For 9 crystals with the fluorite structure, the table gives the density and lattice parameter a as calculated with PET-OMat-S in UPET. The mean atomic mass requires no calculation beyond the formula.

| crystal | density (g/cm³) | mean atomic mass (u) | a (Å) |
|---|---|---|---|
| NiPt2 | 15.7 | 149.6 | 5.7510 |
| IrSi2 | 8.8 | 82.8 | 5.7255 |
| CoGe2 | 7.5 | 68.1 | 5.6536 |
| FeSi2 | 4.7 | 37.3 | 5.4014 |
| BaF2 | 4.7 | 58.4 | 6.2816 |
| SrF2 | 4.1 | 41.9 | 5.8656 |
| MgF2 | 3.3 | 20.8 | 4.9990 |
| BeF2 | 3.3 | 15.7 | 4.5715 |
| CaF2 | 3.1 | 26.0 | 5.5169 |

The mean atomic mass and the lattice parameter a tend to rise together. Compare NiPt2 with BaF2: the mean atomic mass is 149.6 u and 58.4 u, so NiPt2 has the higher mean atomic mass. The lattice parameter a of NiPt2 (5.7510 Å) is nevertheless smaller than that of BaF2 (6.2816 Å).

Another counterexample: the mean atomic mass is higher for IrSi2 (82.8 u) than for SrF2 (41.9 u), whereas the lattice parameter a is smaller for IrSi2 (5.7255 Å) than for SrF2 (5.8656 Å). Highest value of lattice parameter a: BaF2, 6.2816 Å. Lowest value: BeF2, 4.5715 Å.